Table of formation energy, volume per atom and maximum zone-centre phonon frequency without LO shift for crystals that contain tellurium

I ran PBEsol calculations in VASP for 14 crystals that contain tellurium, and the table gives the formation energy, volume per atom and maximum zone-centre phonon frequency without LO shift that came out of them. The column for mean atomic mass needs no calculation. It follows from the formula of each crystal.

| crystal | structure | formation energy (eV/atom) | mean atomic mass (u) | volume per atom (Å³) | max. phonon at Γ, no LO shift (cm⁻¹) |
|---|---|---|---|---|---|
| PdPtTe2 | P-3m1 | −0.3097 | 139.2 | 21.217 | 170.10 |
| MgIn2Te4 | I-4 | −0.4325 | 109.2 | 34.507 | 256.72 |
| Pb2TeSe | P-4m2 | −0.1835 | 155.2 | 42.619 | 121.81 |
| GaInTeSe | Fmmm | −0.3517 | 97.8 | 26.772 | 247.70 |
| Cu3SbTe4 | Pm-3m | 0.2258 | 102.8 | 22.933 | 208.69 |
| Hg2TeSe | P3m1 | −0.1508 | 151.9 | 31.819 | 161.00 |
| Zn5Te4Se | R3m | −0.4370 | 91.6 | 26.825 | 221.15 |
| SnPb3Te4 | R3m | −0.3496 | 156.3 | 32.879 | 85.04 |
| Cd2HgTe2Se | I-4m2 | −0.3438 | 126.6 | 32.292 | 166.64 |
| NaCuHgTe2 | P-4m2 | −0.1562 | 108.5 | 27.817 | 234.04 |
| Sn3TeSeS | Cm | −0.3864 | 99.1 | 26.878 | 191.25 |
| Pb3TeSeS | I4mm | −0.4456 | 143.4 | 29.387 | 180.97 |
| NaAlTe2 | I-42d | −0.6237 | 76.3 | 33.014 | 331.32 |
| GaIn3Te4 | I-42m | −0.2558 | 115.6 | 29.573 | 198.30 |

As a tendency, the maximum zone-centre phonon frequency without LO shift falls as the mean atomic mass rises in this table. MgIn2Te4 and Zn5Te4Se go against this: with 109.2 u against 91.6 u, MgIn2Te4 has the higher mean atomic mass, while its maximum zone-centre phonon frequency without LO shift (256.72 cm⁻¹) is higher than that of Zn5Te4Se (221.15 cm⁻¹). Of all the crystals here, NaAlTe2 has the highest maximum zone-centre phonon frequency without LO shift (331.32 cm⁻¹), while SnPb3Te4 has the lowest (85.04 cm⁻¹).